Table 1 lists the transverse speed of sound, lattice parameter a and minimum direct gap of 6 crystals with the zinc-blende structure. I calculated all values with r2SCAN+D3(BJ) in GPAW 26.7.0.

| crystal | transverse speed of sound (km/s) | a (Å) | minimum direct gap (eV) |
|---|---|---|---|
| BP | 7.67 | 4.5208 | 3.6 |
| CdS | 1.87 | 5.8423 | 1.5 |
| CdSe | 1.62 | 6.0932 | 1.1 |
| InP | 2.70 | 5.8762 | 1.1 |
| ZnS | 2.95 | 5.3517 | 2.8 |
| ZnSe | 2.40 | 5.6249 | 2.0 |

I find the highest transverse speed of sound for BP (7.67 km/s) and the lowest transverse speed of sound for CdSe (1.62 km/s). I observe a general tendency for the transverse speed of sound to be lower in crystals whose lattice parameter a is larger, with some exceptions. The trend breaks down for InP relative to CdS. Its lattice parameter a is larger, at 5.8762 Å against 5.8423 Å, but its transverse speed of sound is higher, at 2.70 km/s against 1.87 km/s.